With PBEsol in VASP, we calculate the density of states near the Fermi level and defect formation energy of 9 point defects in crystals that contain nitrogen and list them below.

\begin{tabular}{lrrrr}
\hline
crystal & crystal structure & defect & DOS within 0.4 eV of the Fermi level (states/eV per atom) & defect formation energy (eV) \\
\hline
Zr3HfN4 & R-3m & Zr-on-Hf antisite, cell of 32 atoms & 0.30 & 0.05 \\
HfTi2CN2 & P-3m1 & C vacancy, cell of 23 atoms & 0.34 & 1.24 \\
WN & wurtzite & C interstitial, cell of 37 atoms & 0.53 & 1.43 \\
TiNbN2 & I4\_1/amd & Nb-on-Ti antisite, cell of 32 atoms & 0.45 & 1.50 \\
Ca4In2N & I4\_1/amd & C interstitial, cell of 29 atoms & 0.37 & 2.24 \\
ZrNbN2 & P-6m2 & Zr vacancy, cell of 35 atoms & 0.30 & 2.24 \\
HfTiN2 & P-6m2 & Hf vacancy, cell of 35 atoms & 0.29 & 3.90 \\
Zr2Hf2C3N & R-3m & Hf vacancy, cell of 31 atoms & 0.21 & 7.26 \\
Hf5C2N3 & R-3m & Hf vacancy (next to 6 C), cell of 29 atoms & 0.23 & 8.26 \\
\hline
\end{tabular}

Of all entries, the Hf vacancy in Hf5C2N3 shows the highest defect formation energy (8.26 eV), while the Zr-on-Hf antisite in Zr3HfN4 shows the lowest defect formation energy (0.05 eV). Crystals with a higher density of states near the Fermi level mostly have a lower defect formation energy.

The tendency fails for the Nb-on-Ti antisite in TiNbN2 against the Zr-on-Hf antisite in Zr3HfN4: the density of states near the Fermi level of the Nb-on-Ti antisite in TiNbN2 is higher (0.45 states/eV per atom versus 0.30 states/eV per atom), and still its defect formation energy is higher (1.50 eV versus 0.05 eV). If we take the 3 crystals that contain carbon, their defect formation energy averages 5.59 eV. The rest average 1.89 eV.